## Calculated density of states near the Fermi level and maximum atomic spin moment of single layers

The table lists the density of states near the Fermi level and maximum atomic spin moment of 10 single layers, calculated with LDA in VASP. Structures: relaxed in advance with PBEsol, not with the method used for these values.

| crystal | DOS within 0.2 eV of the Fermi level (states/eV per atom) | max. spin moment of an atom (μB) |
|---|---|---|
| FeRhO4 | 0.905 | 1.75 |
| V3Se4S2 | 0.719 | 0.47 |
| FeCoO4 | 0.683 | 1.92 |
| FeCuO4 | 0.448 | 1.93 |
| Hf2VSnS8 | 0.370 | 0.89 |
| FeBiSbTe4 | 1.022 | 2.85 |
| YVS6 | 0.379 | 0.65 |
| Hf2MoSnS8 | 0.485 | 0.02 |
| FeNiO4 | 0.392 | 1.80 |
| NiO | 0.962 | 0.72 |

The density of states near the Fermi level ranges from 0.370 states/eV per atom for Hf2VSnS8 to 1.022 states/eV per atom for FeBiSbTe4. The data give no clear link between the density of states near the Fermi level and the maximum atomic spin moment. For the 4 crystals that contain sulfur, the mean density of states near the Fermi level is 0.488 states/eV per atom, compared with 0.735 states/eV per atom for the others.